We look at 13 crystals that contain scandium. Their maximum zone-centre phonon frequency without LO shift, longitudinal speed of sound and shear modulus were calculated with SevenNet-l3i5. The code was SevenNet 0.13.0.

| crystal | structure | max. phonon at Γ, no LO shift (cm⁻¹) | longitudinal speed of sound (km/s) | shear modulus (GPa) |
|---|---|---|---|---|
| La2ScO2 | I4/mmm | 441.74 | 3.694 | 17.87 |
| Sc2CoRuO6 | C2/m | 594.89 | 5.114 | 31.64 |
| ScAl3 | Cu3Au type | 268.53 | 6.605 | 35.26 |
| LaScTa2O8 | P2 | 780.89 | 5.289 | 46.93 |
| Sc2SiSnO7 | Cm | 1026.27 | 6.778 | 48.11 |
| La2LuScO6 | P-6m2 | 594.07 | 5.727 | 56.68 |
| Sc2SiGeO7 | Cm | 1037.68 | 7.819 | 59.59 |
| Sc2ZnO4 | spinel | 581.96 | 7.411 | 67.59 |
| Mg2Sc3AlO8 | R-3m | 624.73 | 8.349 | 72.10 |
| ScTa2AlO8 | P2 | 806.47 | 6.502 | 76.58 |
| Y2Sc3GaN6 | P3m1 | 635.58 | 7.735 | 99.07 |
| Sc4InN5 | Immm | 607.68 | 8.227 | 115.95 |
| Sc6AlN7 | C2/m | 667.25 | 9.582 | 136.80 |

Sc6AlN7 has the highest shear modulus, at 136.80 GPa. La2ScO2 has the lowest, at 17.87 GPa. Compare shear modulus and longitudinal speed of sound. In most cases, the crystal with the higher shear modulus also has the higher longitudinal speed of sound. The tendency does not hold for ScTa2AlO8 and Sc2SiGeO7. The shear modulus is 76.58 GPa for ScTa2AlO8 and 59.59 GPa for Sc2SiGeO7. The longitudinal speed of sound is 6.502 km/s for ScTa2AlO8 and 7.819 km/s for Sc2SiGeO7, so lower for ScTa2AlO8. Compare also La2LuScO6 with ScAl3. The shear modulus is higher for La2LuScO6 (56.68 GPa) than for ScAl3 (35.26 GPa). The longitudinal speed of sound of La2LuScO6 (5.727 km/s) is nevertheless lower than that of ScAl3 (6.605 km/s). 3 crystals here contain nitrogen. Their mean shear modulus is 117.27 GPa. For the others, it is 51.23 GPa.